**Calculated longitudinal speed of sound and density for a set of crystals that contain cobalt**

The table below lists the longitudinal speed of sound and density of 10 crystals that contain cobalt, calculated with PET-OMat-S in UPET 0.3.1. Mean atomic masses were not computed in this study but derived from the formulas.

| crystal | longitudinal speed of sound (km/s) | mean atomic mass (u) | density (g/cm³) |
|---|---|---|---|
| ZnCo4CuS8 (F-43m) | 5.677 | 44 | 4.73 |
| Al8Fe4Co3Ni (Pm-3m) | 7.367 | 42 | 5.99 |
| CoPtRuSi6 (P-3m1) | 5.622 | 58 | 6.54 |
| CoIr2RuSi8 (P2/m) | 5.672 | 64 | 7.13 |
| CoCu3 (I4/mmm) | 5.010 | 62 | 8.93 |
| CoCu (Pmmn) | 5.345 | 61 | 8.97 |
| Fe2CoPd2 (I4mm) | 4.808 | 77 | 9.66 |
| Co2IrSn3 (Cmmm) | 4.646 | 111 | 10.12 |
| TiCoPtMo (F-43m) | 4.814 | 99 | 11.63 |
| LuCoRh (Imma) | 4.075 | 112 | 11.69 |

Sorting the table by density shows the longitudinal speed of sound mostly decreasing as the density increases. Compare Al8Fe4Co3Ni and ZnCo4CuS8. The density of Al8Fe4Co3Ni (5.99 g/cm³) is higher than that of ZnCo4CuS8 (4.73 g/cm³), but the longitudinal speed of sound of Al8Fe4Co3Ni (7.367 km/s) is higher than that of ZnCo4CuS8 (5.677 km/s). LuCoRh and Al8Fe4Co3Ni mark the lower and upper limits of the longitudinal speed of sound, with 4.075 km/s and 7.367 km/s respectively.